## Young's modulus, Poisson's ratio and transverse speed of sound of crystals that contain zinc

The table lists 13 crystals that contain zinc together with their Young's modulus, Poisson's ratio and transverse speed of sound, as calculated with PBE in VASP.

```
crystal,structure,Young's modulus (GPa),Poisson's ratio,transverse speed of sound (km/s)
Mg5ZnO6,Cmmm,263.16,0.22,5.175
ZnHg2Te3,C2,26.33,0.23,1.203
Li4ZnCd3As4,P-43m,71.69,0.23,2.417
ZnTe,P6_222,65.30,0.27,2.064
Ta2Zn2O7,Fd-3m,187.47,0.28,3.150
Zn5TeSe3S,Imm2,68.59,0.29,2.300
Zn2CdHgSe4,P-42m,52.26,0.33,1.829
Mg3ZnTeS3,Amm2,51.81,0.33,2.531
ZnHgS2,R3m,58.08,0.33,1.930
Zn2Hg2SeS3,P3m1,54.64,0.34,1.839
ZnSiO3,C2/m,159.80,0.34,3.551
Zn3CdO4,Pm-3m,145.20,0.34,2.806
ZrZn3,Fm-3m,79.12,0.36,2.000
```

As far as this table goes, the Poisson's ratio and the transverse speed of sound look unrelated.